Computed electron affinity, mean nearest-neighbour distance and surface energy for a set of films with (110) faces that contain nitrogen

Each of the 8 films with (110) faces that contain nitrogen in this table has its electron affinity, mean nearest-neighbour distance and surface energy from a PBEsol calculation run in Quantum ESPRESSO.

| crystal | crystal structure | film | electron affinity (eV) | mean nearest-neighbour distance (Å) | surface energy (J/m²) |
|---|---|---|---|---|---|
| GaN(110) | zinc blende | 11.1 Å | 4.2 | 1.91 | 1.951 |
| NbN(110) | I4_1md | 6.1 Å | 2.9 | 2.12 | 3.102 |
| TaNO(110) | P2_1/c | 7.0 Å | 3.7 | 1.97 | 1.808 |
| CdCN2(110) | I-42d | 3.4 Å | 2.9 | 1.44 | 0.282 |
| Sc3Ga2N5(110) | I4/mmm | 6.6 Å | 3.1 | 2.12 | 1.114 |
| Y2Sc3N5(110) | I4/mmm | 9.3 Å | 3.2 | 2.22 | 1.053 |
| ScInN2(110) | P4/mmm | 11.4 Å | 3.8 | 2.23 | 1.047 |
| Sc3AlInN5(110) | I4mm | 6.7 Å | 2.9 | 2.11 | 1.095 |

No clear link between electron affinity and mean nearest-neighbour distance emerges from these rows.